# Computed maximum atomic spin moment and gap between filled and empty levels for point defects in crystals that contain hafnium

The table covers 10 point defects in crystals that contain hafnium. Each row gives the maximum atomic spin moment and gap between filled and empty levels as calculated with PBE0@PBE in GPAW 26.7.0. These runs start from structures that had already been relaxed with PBEsol.

| crystal | crystal structure | defect | max. spin moment of an atom (μB) | gap between filled and empty levels (eV) |
|---|---|---|---|---|
| Zr3HfO8 | Amm2 | Zr vacancy (site 2 of 2), cell of 23 atoms | 0.416 | 2.2 |
| HfO2 | P4_2/nmc | Hf vacancy, cell of 23 atoms | 0.403 | 2.1 |
| Zr2HfSiO8 | I-4 | Zr vacancy (4-fold site), cell of 23 atoms | 0.399 | 1.7 |
| Hf2SiGeO8 | I-4m2 | 12.5% N | 0.277 | 2.7 |
| Ba2ZrHfO6 | P4/mmm | N-doped, cell of 30 atoms | 0.253 | 2.6 |
| ZrHf3O8 | Amm2 | N-doped, cell of 24 atoms | 0.225 | 2.3 |
| Mg2HfSiO6 | R3 | Sb-doped, cell of 40 atoms | 0.222 | 2.0 |
| ZrHfO4 | P2_1/m | 12.5% N | 0.220 | 2.4 |
| Hf3Si3N8 | R3 | N vacancy (next to 1 Si), cell of 27 atoms | 0.195 | 1.8 |
| Hf2SN2 | Immm | N interstitial, cell of 26 atoms | 0.178 | 2.0 |

Of all entries, Hf2SiGeO8 with 12.5% N has the largest gap between filled and empty levels (2.7 eV), while the gap between filled and empty levels of the Zr vacancy in Zr2HfSiO8 is smallest (1.7 eV). I could not find a consistent link between the gap between filled and empty levels and the maximum atomic spin moment in these data.